Computed density of states near the Fermi level and density for crystals of three elements

Calculated with PBE in Quantum ESPRESSO, the density of states near the Fermi level and density of 16 crystals of three elements are collected in the table below. The mean atomic mass is not a calculated result but follows from the formula.

| crystal | structure | mean atomic mass (u) | DOS within 0.2 eV of the Fermi level (states/eV per atom) | density (g/cm³) |
|---|---|---|---|---|
| In2PtBi2 | C2/c | 169 | 0.45 | 10.6 |
| MgTiHg6 | P-6m2 | 159 | 0.66 | 12.2 |
| Ta4NiRu | I422 | 147 | 0.79 | 14.8 |
| CaZrBi2 | R-3m | 137 | 0.28 | 7.6 |
| PdIrSi2 | Pmc2_1 | 89 | 0.22 | 10.0 |
| Cu4SbAs | P4mm | 75 | 0.34 | 8.0 |
| MnCuSe2 | R-3m | 69 | 0.27 | 6.4 |
| Co3Ni2Ag | P-3m1 | 67 | 1.16 | 9.2 |
| InAgO2 | P4/mmm | 64 | 0.22 | 4.5 |
| Hf2NbO6 | P-3m1 | 61 | 0.70 | 9.4 |
| BiVO4 | P-4m2 | 54 | 0.29 | 7.3 |
| CdPbH4 | P4/mmm | 54 | 0.12 | 7.0 |
| MgRuP2 | R3m | 47 | 0.87 | 3.7 |
| ScNi2Si2 | I4/mmm | 44 | 0.70 | 5.2 |
| FeNiB | Fmmm | 42 | 0.77 | 7.8 |
| Zr2Ti3N5 | C2/m | 40 | 0.42 | 6.2 |

Taken over the whole table, a higher mean atomic mass is mostly found together with a higher density. Compare FeNiB and InAgO2. Although the density of FeNiB is higher (7.8 g/cm³ against 4.5 g/cm³), its mean atomic mass (42 u) is lower than the 64 u of InAgO2. More room per atom explains the result. With a volume per atom of 23.5 Å³ against 8.9 Å³ for FeNiB, InAgO2 is less dense even though its atoms are heavier. Among these crystals, Ta4NiRu has the highest density, at 14.8 g/cm³, while MgRuP2 has the lowest, at 3.7 g/cm³.